Table of ionisation energy, electron affinity and band gap, films that contain magnesium

The table lists ionisation energy, electron affinity and band gap for 11 films that contain magnesium, calculated with PBEsol in Quantum ESPRESSO 7.5.

```
crystal           crystal structure                    film  ionisation energy (eV)  electron affinity (eV)  band gap (eV)
MgHg2SeS2(11-20)               P3m1                   8.4 Å                   5.750                     4.5            1.2
MgZn2O3(010)                   Imm2                   9.7 Å                   6.211                     4.4            1.8
KMg3Tl2Bi3(100)                   –  7 Å, Tl at the surface                   4.450                     4.2            0.2
MgZnO2(11-20)                     –  8 Å, Zn at the surface                   5.533                     3.6            1.9
MgZnTe2(11-20)                 P3m1                   6.6 Å                   5.597                     3.4            2.2
Mg5TeS4(11-20)                 R-3m                   3.8 Å                   5.186                     3.4            1.8
Mg4ZnO5(110)                   C2/m                   5.6 Å                   4.820                     3.3            1.5
MgSiO3(100)                    C2/m                   6.2 Å                   7.755                     2.8            4.9
MgSiN2(100)                  Pna2_1                   7.9 Å                   4.852                     2.6            2.2
Mg2ZnO3(010)                   Immm                   8.5 Å                   5.053                     2.5            2.5
CaMgC2N4(010)                  C2/m                   3.4 Å                   5.734                     1.9            3.9
```

The largest band gap in the table belongs to MgSiO3(100) (4.9 eV), the smallest to KMg3Tl2Bi3(100) (0.2 eV). Crystals with a larger electron affinity mostly have a smaller band gap. MgZnO2(11-20) and Mg4ZnO5(110) break the pattern. Electron affinity: 3.6 eV for MgZnO2(11-20), 3.3 eV for Mg4ZnO5(110). Band gap: 1.9 eV for MgZnO2(11-20), 1.5 eV for Mg4ZnO5(110), so the band gap of MgZnO2(11-20) is larger. Comparing MgSiO3(100) with Mg2ZnO3(010) gives a further exception. With 2.8 eV, the electron affinity of MgSiO3(100) is larger than the 2.5 eV of Mg2ZnO3(010), but the band gap of MgSiO3(100) is larger: 4.9 eV versus 2.5 eV.